### Crystals that contain manganese: formation energy and net spin moment per atom

For 9 crystals that contain manganese, the table reports the formation energy and net spin moment per atom, computed at the PBEsol level in Quantum ESPRESSO. Mean atomic masses are derived from the formulas and do not depend on the calculations.

```
crystal    structure  formation energy (eV/atom)  net moment per atom (μB)  mean atomic mass (u)
Sr2HfMnO6       I4/m                      -2.941                       0.3                    50
BaSrMnWO6      F-43m                      -2.522                       0.5                    56
Mn2ZnNi       P4/mmm                       0.074                       1.8                    58
MnNi2Si     P4_2/mmc                      -0.293                       0.9                    50
MnCoAg2O4      P-3m1                      -0.998                       0.3                    49
TaMnFe4       P6_3mc                      -0.113                       1.3                    77
MnInO3            Cm                      -1.687                       0.0                    44
BaSrMn2O6     P4/mmm                      -2.295                       0.6                    43
MnNi6Pt        Fm-3m                      -0.074                       1.0                    75
```

As a tendency, the net spin moment per atom is larger for crystals whose formation energy is higher. One case that departs from this is MnCoAg2O4, whose formation energy of -0.998 eV/atom exceeds the -2.295 eV/atom of BaSrMn2O6, while its net spin moment per atom of 0.3 μB is smaller than the 0.6 μB of BaSrMn2O6. Another exception is found for MnInO3 and BaSrMnWO6. Of the two, MnInO3 has the higher formation energy, at -1.687 eV/atom against -2.522 eV/atom, while its net spin moment per atom (0.0 μB) is smaller than that of BaSrMnWO6 (0.5 μB).